Computed mean nearest-neighbour distance, band gap and formation energy of crystals of space group R3c

The values of mean nearest-neighbour distance, band gap and formation energy below were calculated, not measured. They cover 9 crystals of space group R3c and were obtained with PBEsol in Quantum ESPRESSO. PBEsol usually gives band gaps below the measured values.

| crystal | mean nearest-neighbour distance (Å) | band gap (eV) | formation energy (eV/atom) |
|---|---|---|---|
| Ag3AsS3 | 2.353 | 0.8 | −0.092 |
| NaNbO3 | 1.999 | 2.7 | −2.579 |
| TiFeO3 | 1.922 | 0.0 | −2.270 |
| LiNbO3 | 1.917 | 3.5 | −2.652 |
| ScTiO3 | 1.999 | 0.0 | −3.282 |
| AgNbO3 | 1.993 | 1.8 | −1.900 |
| NaNbSe3 | 2.518 | 0.5 | −0.706 |
| Cu3AsS3 | 2.229 | 0.9 | −0.175 |
| NaNbS3 | 2.393 | 0.7 | −0.928 |

Of all entries, Ag3AsS3 has the highest formation energy (−0.092 eV/atom). ScTiO3 has the lowest (−3.282 eV/atom). As a tendency, a higher formation energy goes with a larger mean nearest-neighbour distance. TiFeO3 and ScTiO3 go against the tendency. The formation energy is higher for TiFeO3, at −2.270 eV/atom against −3.282 eV/atom. Its mean nearest-neighbour distance is still smaller, at 1.922 Å against 1.999 Å.